For 7 crystals of space group P3m1 that contain nitrogen, the Fermi velocity, lattice parameter c and volume per atom were calculated with revPBE, using GPAW. The values are given in the table below.

| crystal | mean Fermi velocity (×10⁵ m/s) | c (Å) | volume per atom (Å³) |
|---|---|---|---|
| TaNbN | 6.2 | 4.872 | 13.780 |
| ZrTaCN | 4.9 | 5.487 | 11.780 |
| TiTaCN | 4.1 | 5.304 | 10.640 |
| TaMoN | 5.3 | 4.721 | 13.137 |
| TaMoCN | 3.1 | 5.565 | 10.641 |
| TaVN | 4.4 | 4.671 | 12.366 |
| HfTaCN | 4.8 | 5.476 | 11.676 |

The highest Fermi velocity in the table is found for TaNbN (6.2 ×10⁵ m/s), the lowest for TaMoCN (3.1 ×10⁵ m/s). Crystals with a higher Fermi velocity mostly have a larger volume per atom as well.

ZrTaCN and TaVN run against this tendency. Although ZrTaCN has the higher Fermi velocity (4.9 ×10⁵ m/s, compared with 4.4 ×10⁵ m/s for TaVN), its volume per atom of 11.780 Å³ is smaller than the 12.366 Å³ of TaVN. Along TiTaCN 4.1 ×10⁵ m/s, ZrTaCN 4.9 ×10⁵ m/s, HfTaCN 4.8 ×10⁵ m/s, where only one element moves down its group, the Fermi velocity does not follow a single direction. With revPBE, the calculated volumes usually exceed the measured values slightly, and the densities are correspondingly slightly too low.